### Crystals of space group P6/mmm and their calculated elastic constant C13, volume per atom, shear modulus and elastic constant C33

The table below gives the elastic constant C13, volume per atom, shear modulus and elastic constant C33 of 6 crystals of space group P6/mmm. I calculated all values with PBE in Quantum ESPRESSO.

\begin{tabular}{lrrrr}
\hline
crystal & C13 (GPa) & volume per atom (Å³) & shear modulus (GPa) & C33 (GPa) \\
\hline
MgB2 & 39.4 & 9.604 & 119 & 257.2 \\
TiB2 & 102.5 & 8.550 & 258 & 453.0 \\
WO3 & 31.0 & 15.380 & 113 & 567.0 \\
Li3P & 0.2 & 19.707 & 15 & 82.3 \\
Li3As & -0.1 & 21.724 & 12 & 72.2 \\
Li3N & 7.2 & 11.060 & 34 & 143.4 \\
\hline
\end{tabular}

Li3As has the largest volume per atom in the table, at 21.724 Å³, while TiB2 has the smallest, at 8.550 Å³. Crystals with a larger volume per atom mostly have a lower shear modulus. The tendency does not hold for WO3 and Li3N. The volume per atom is 15.380 Å³ for WO3 and 11.060 Å³ for Li3N, so it is larger for WO3, whereas the shear modulus of WO3 (113 GPa) is higher than that of Li3N (34 GPa). Averaged over the 3 crystals that contain lithium, the volume per atom is 17.497 Å³. For the rest of the table, the mean is 11.178 Å³. Each step down the group in Li3N 11.060 Å³, Li3P 19.707 Å³, Li3As 21.724 Å³ brings an increase in volume per atom.